The Debye temperature and formation energy of crystals that contain nitrogen from calculations

We use the unnamed code with HSE06 to calculate the Debye temperature and formation energy of 11 crystals that contain nitrogen. The table shows the results.

| crystal | structure | elastic Debye temperature (K) | formation energy (eV/atom) |
|---|---|---|---|
| Zn3GaN4 | P-43m | 372 | 0.541 |
| Ti3GeN4O2 | P1 | 449 | -1.596 |
| Ti2N2O | Cmc2_1 | 449 | -1.969 |
| Ag2AsPN4 | I-4 | 482 | 0.236 |
| Mg2Sc6N | Fm-3m | 492 | -0.477 |
| Ge5SnN8 | Pm | 526 | 0.019 |
| Ti3N | P6_322 | 583 | -1.076 |
| Zr3HfCN3 | Pm-3m | 668 | -1.662 |
| MgWN2 | P6_3/mmc | 717 | -0.952 |
| Cr2N | P-31m | 744 | 0.410 |
| Zr3C2N | I4/mmm | 755 | -1.341 |

We find no clear connection between the formation energy and the Debye temperature of these crystals. The Debye temperature ranges from 372 K for Zn3GaN4 up to 755 K for Zr3C2N.